The following table collects calculated band gap and ionisation energy for 9 single layers that contain iodine. We obtain them with LDA in SIESTA.

| crystal | band gap (eV) | ionisation energy (eV) |
|---|---|---|
| CuI | 2.515 | 4.6 |
| InI | 1.967 | 4.8 |
| RbI | 4.311 | 5.6 |
| KI | 4.507 | 5.8 |
| ZrIN | 1.194 | 5.8 |
| MgIBr | 3.691 | 6.1 |
| CdI2 | 2.423 | 6.3 |
| BiSbI6 | 2.260 | 6.3 |
| YIO | 3.420 | 6.4 |

Of all entries, YIO has the highest ionisation energy, at 6.4 eV, and CuI the lowest ionisation energy, at 4.6 eV. The band gap does not follow the ionisation energy in any clear way here.